## Calculated density and volume per atom of crystals that contain hafnium

The table lists the density and volume per atom of 15 crystals that contain hafnium, calculated with SevenNet-0 in SevenNet. The mean atomic mass in the table was obtained from the chemical formula and was not a result of the calculations. These calculations did not establish whether every crystal listed can be synthesised. Some are known only as hypothetical structures.

```
crystal              density (g/cm³)  volume per atom (Å³)  mean atomic mass (u)
HfAu2 (I4/mmm)                  16.9                 18.75                190.81
HfNiMo (Imma)                   11.5                 16.08                111.04
HfFe2 (cubic Laves)             11.2                 14.29                 96.73
HfTaPb2O6 (P4/mmm)              10.3                 14.04                 86.98
Hf2SnO6 (P-3m1)                  9.5                 11.16                 63.52
HfTaO4 (P2_1/c)                  9.4                 12.44                 70.57
ZrHf2Al (Pmm2)                   9.4                 21.04                118.80
BaHf2PbO6 (I-42m)                9.1                 14.51                 79.75
HfTaNb2C4 (P-6m2)                9.0                 13.71                 74.16
HfNbO4 (I4_1/a)                  8.2                 11.25                 55.90
HfSiO4 (R-3m)                    7.9                  9.46                 45.10
KEuHfNbO6 (F-43m)                6.7                 13.77                 55.84
Zr3HfSe8 (P-42m)                 6.3                 23.81                 90.33
HfTiO4 (C2/m)                    6.2                 12.98                 48.39
HfTiO4 (P2/c)                    6.2                 13.00                 48.39
```

Crystals with a higher density generally had a higher mean atomic mass, although the trend was not strict. Compared with Zr3HfSe8, Hf2SnO6 had a higher density (9.5 g/cm³ against 6.3 g/cm³) but a lower mean atomic mass (63.52 u against 90.33 u), contrary to the trend.

Zr3HfSe8 has heavier atoms than Hf2SnO6 but is still less dense. The reason is that its atoms take up more room, at 23.81 Å³ per atom compared with 11.16 Å³. Averaged over the 9 crystals that contain oxygen, the density was 8.2 g/cm³, whereas the average over the rest was 10.7 g/cm³.